The density, band gap and mean nearest-neighbour distance shown below for 9 crystals of space group Cc were calculated with HSE06, with every run done in the unnamed code.

\begin{tabular}{lrrr}
\hline
crystal & density (g/cm³) & band gap (eV) & mean nearest-neighbour distance (Å) \\
\hline
GaCuTeS & 5.30 & 1.64 & 2.39 \\
GaCuSeS & 4.95 & 1.73 & 2.33 \\
MgCd2Se3 & 4.79 & 2.16 & 2.60 \\
GaCdCuS3 & 4.51 & 1.52 & 2.32 \\
Mg2CdSe3 & 4.05 & 2.82 & 2.59 \\
TiGeN2O & 3.56 & 3.99 & 1.79 \\
Al2TeSeS & 3.55 & 3.44 & 2.37 \\
TiGeP2O & 3.15 & 1.38 & 1.98 \\
Mg2CdS3 & 3.02 & 3.58 & 2.46 \\
\hline
\end{tabular}

Set against the density, the mean nearest-neighbour distance of these crystals shows no evident trend.